Crystals that contain germanium: volume per atom, minimum direct gap and density

Below you will find 10 crystals that contain germanium. Their volume per atom, minimum direct gap and density were computed with optB88-vdW in SIESTA 5.4.2. We list the mean atomic mass for reference. It is obtained from the formula alone.

```
crystal    structure  mean atomic mass (u)  volume per atom (Å³)  minimum direct gap (eV)  density (g/cm³)
Si3Ge         P2_1/m                    39                21.639                    0.405             3.01
Si3GeC4         P3m1                    26                11.125                    3.384             3.82
Si5Ge7            C2                    54                22.822                    0.703             3.93
CsGeI2F           Pm                    96                35.647                    1.204             4.46
Ge2SeS        Pmn2_1                    64                23.756                    1.173             4.48
MgGeO3          C2/m                    29                10.572                    2.076             4.55
CsGeI2Br        Pmm2                   108                39.310                    0.731             4.56
Ba2SiGeN4        I-4                    54                15.581                    2.584             5.75
Hf3Ge3N8          Pm                    62                14.954                    1.438             6.86
GeBi4Te7       P-3m1                   150                34.298                    0.456             7.27
```

CsGeI2Br comes out on top in volume per atom, at 39.310 Å³, while MgGeO3 sits at the bottom with 10.572 Å³. Crystals with a larger volume per atom tend to have a higher mean atomic mass as well, though not in every case. The tendency does not hold for Si3Ge and Hf3Ge3N8. The volume per atom of Si3Ge is 21.639 Å³ and that of Hf3Ge3N8 is 14.954 Å³, but the mean atomic mass of Si3Ge (39 u) is lower than that of Hf3Ge3N8 (62 u).